**Crystals that contain magnesium: band gap and formation energy**

For 8 crystals that contain magnesium, the table gives the band gap and formation energy as calculated in Quantum ESPRESSO 7.5 at the PBEsol level.

```
crystal      structure  band gap (eV)  formation energy (eV/atom)
MgSiO3            Imm2           4.64                       -2.70
MgZrAl4N6           Cm           3.30                       -1.41
Mg7Se2S5         I-4m2           2.83                       -1.36
Mg4HgSe2S3         R3m           0.81                       -1.10
Mg2MoP2F         P-6m2           0.00                       -1.03
MgZnHgTe3         Imm2           0.66                       -0.43
Mg3SbP            Cmme           0.00                       -0.36
Mg2Co3Pt3C2      P-4m2           0.00                       -0.06
```

The formation energy and the band gap tend to move in opposite directions: a higher formation energy usually comes with a smaller band gap. The tendency does not hold for MgZnHgTe3 and Mg2MoP2F. Although MgZnHgTe3 has a higher formation energy (-0.43 eV/atom against -1.03 eV/atom), its band gap of 0.66 eV is larger than the 0.00 eV of Mg2MoP2F.